**Fermi velocity and density of states near the Fermi level of crystals of the Cu3Au type**

For 13 crystals of the Cu3Au type I computed Fermi velocity and density of states near the Fermi level at the WC level in FLEUR MaX-R8.1. The table gives the values. Before these calculations, I had relaxed the crystal structures with PBEsol. I did not calculate the mean atomic mass. It is taken from the formula of each crystal.

| crystal | mean Fermi velocity (×10⁵ m/s) | mean atomic mass (u) | DOS within 0.2 eV of the Fermi level (states/eV per atom) |
|---|---|---|---|
| Cu3Pd | 6.9 | 74.26 | 0.381 |
| CuSn3 | 8.5 | 104.92 | 0.440 |
| MnZn3 | 4.7 | 62.77 | 0.545 |
| NbRh3 | 5.3 | 100.41 | 0.549 |
| Ni3Sn | 1.5 | 73.70 | 0.691 |
| PtW3 | 6.3 | 186.65 | 0.743 |
| MnPt3 | 4.1 | 160.04 | 0.809 |
| GaNi3 | 2.4 | 61.45 | 0.902 |
| AuPt3 | 4.0 | 195.55 | 1.046 |
| GdRu3 | 4.0 | 115.11 | 1.288 |
| TiCo3 | 2.3 | 56.17 | 1.401 |
| Ni3Pt | 2.6 | 92.79 | 1.616 |
| Ce3In | 1.3 | 133.80 | 3.259 |

The highest density of states near the Fermi level in the table belongs to Ce3In (3.259 states/eV per atom), the lowest to Cu3Pd (0.381 states/eV per atom). In most cases a higher density of states near the Fermi level goes along with a lower Fermi velocity. GdRu3 and Ni3Sn are an exception. GdRu3 has the higher density of states near the Fermi level (1.288 states/eV per atom against 0.691 states/eV per atom). Yet its Fermi velocity is higher, at 4.0 ×10⁵ m/s against 1.5 ×10⁵ m/s.